The table lists the effective electron mass and effective hole mass of 10 single layers. All values were calculated with PBE in GPAW 26.7.0.

| crystal | electron mass (mₑ) | hole mass (mₑ) |
|---|---|---|
| Sb2Te3 | 0.10 | 0.8 |
| Sb4Te3Se3 | 0.11 | 0.2 |
| ScSbTe2Se | 0.14 | 0.4 |
| Ga8TeSe3S4 | 0.19 | 0.3 |
| Ga7InSe5S3 | 0.19 | 2.9 |
| GePb3Se4 | 0.22 | 0.2 |
| Ge6Sn2Se5S3 | 0.24 | 0.4 |
| GeSn2Se3S3 | 0.33 | 0.4 |
| W2Se3O | 0.81 | 2.7 |
| AuBr | 1.75 | 0.5 |

The effective hole mass and the effective electron mass show no clear relation in this table. The effective electron mass is largest for AuBr, at 1.75 mₑ, and smallest for Sb2Te3, at 0.10 mₑ. Splitting the table helps here. The 4 crystals that contain tellurium have a mean effective electron mass of 0.14 mₑ, the others one of 0.59 mₑ.